### Work function and density of states near the Fermi level computed for a set of films with (10-10) faces

The table lists 11 films with (10-10) faces with their work function and density of states near the Fermi level. We calculated these values with r2SCAN, using VASP 6.6.1. All structures had been relaxed with PBE before these calculations.

| crystal | crystal structure | film | work function (eV) | DOS within 0.2 eV of the Fermi level (states/eV per atom) |
|---|---|---|---|---|
| Ni2Pd(10-10) | CdI2 type | 11.4 Å | 4.707 | 0.954 |
| TiWC2(10-10) | R-3m | 5.3 Å | 4.453 | 0.415 |
| VN(10-10) | NiAs type | 4.8 Å | 4.382 | 0.858 |
| TiAl(10-10) | P-3m1 | 5.1 Å | 4.231 | 1.185 |
| TaW2(10-10) | CdI2 type | 15.8 Å | 4.170 | 0.665 |
| Zr2AlN(10-10) | P6_3/mmc | 5.6 Å | 4.135 | 0.678 |
| InCd3(10-10) | R-3m | 3.9 Å | 3.913 | 0.545 |
| NaHg2(10-10) | P6/mmm | 13.5 Å | 3.793 | 0.374 |
| ZrAlNi(10-10) | P-62m | 6.0 Å | 3.635 | 0.803 |
| YMgTl(10-10) | P-62m | 13.1 Å | 3.501 | 0.588 |
| K(10-10) | P6_3/mmc | 8.2 Å | 2.396 | 0.874 |

We find no clear trend between the density of states near the Fermi level and the work function. The 3 crystals that contain aluminium have a mean density of states near the Fermi level of 0.889 states/eV per atom. The remaining crystals average 0.659 states/eV per atom. Consider VN(10-10) and K(10-10). Their densities of states near the Fermi level are close (0.858 states/eV per atom and 0.874 states/eV per atom). Their work functions are clearly different (4.382 eV and 2.396 eV).